Crystals that contain gold: effective electron mass, effective hole mass, mean nearest-neighbour distance and density

The table lists 14 crystals that contain gold. For each crystal it gives the effective electron mass, effective hole mass, mean nearest-neighbour distance and density. All values were calculated with SCAN in VASP.

```
crystal         structure  electron mass (mₑ)  hole mass (mₑ)  mean nearest-neighbour distance (Å)  density (g/cm³)
ScAuGe       half-Heusler                0.67             0.2                                 2.68              8.8
Sc4Au4Ge3Sn         P-43m                0.64             0.2                                 2.69              8.9
ScAuTe2              R-3m                0.25             0.2                                 2.62              6.4
Sc2Au2GeSn          P-4m2                0.60             0.3                                 2.72              8.9
Sc4Au4GeSn3         P-43m                0.58             0.3                                 2.74              9.0
AlAuAsI               R3m                0.15             0.3                                 2.46              6.5
ScAuSn       half-Heusler                0.55             0.3                                 2.78              9.1
TaAu3Te2S2           Cmm2                0.24             0.3                                 2.48              8.4
AlAuAsCl              R3m                0.26             0.4                                 2.27              5.6
NbAu3Se4            P-43m                0.17             0.4                                 2.53              7.8
CsAu3Se2            P-3m1                0.33             0.6                                 2.65              7.9
CsAu3S2             P-3m1                0.36             0.6                                 2.55              7.4
CsAu3Te2            P-3m1                0.29             0.7                                 2.82              7.7
Au3AsSe3              R3c                0.26             1.1                                 2.42              9.0
```

The largest mean nearest-neighbour distance belongs to CsAu3Te2, with 2.82 Å. The smallest belongs to AlAuAsCl, with 2.27 Å. Crystals with a larger effective electron mass mostly have a larger mean nearest-neighbour distance as well. This is a tendency, not a strict rule. Compare ScAuGe with CsAu3Te2. The effective electron mass is larger for ScAuGe, at 0.67 mₑ against 0.29 mₑ. The mean nearest-neighbour distance of ScAuGe, 2.68 Å, is nevertheless smaller than that of CsAu3Te2, 2.82 Å. The series CsAu3S2 2.55 Å, CsAu3Se2 2.65 Å, CsAu3Te2 2.82 Å replaces one element by the next in its group. Each step raises the mean nearest-neighbour distance.